### Survey of crystals of space group R-3m that contain rhodium: mean nearest-neighbour distance and density of states near the Fermi level

For 6 crystals of space group R-3m that contain rhodium, the mean nearest-neighbour distance and density of states near the Fermi level were calculated with LDA, using VASP. The table collects the results. No calculation enters the mean atomic mass, which is fixed by the formula of each crystal.

| crystal | mean nearest-neighbour distance (Å) | DOS within 0.2 eV of the Fermi level (states/eV per atom) | mean atomic mass (u) |
|---|---|---|---|
| RhRu | 2.65 | 1.0 | 101.99 |
| Hf2Al3Rh | 2.68 | 0.8 | 90.14 |
| Fe3Rh | 2.46 | 1.1 | 67.61 |
| PtRh | 2.70 | 1.6 | 149.00 |
| RhIr | 2.68 | 1.1 | 147.56 |
| CoRh | 2.53 | 1.6 | 80.92 |

As a rule, though not without exceptions, a higher mean atomic mass goes with a larger mean nearest-neighbour distance in this table. The tendency does not hold for RhRu and Hf2Al3Rh. The mean atomic mass of RhRu is higher (101.99 u against 90.14 u), but its mean nearest-neighbour distance is smaller (2.65 Å against 2.68 Å).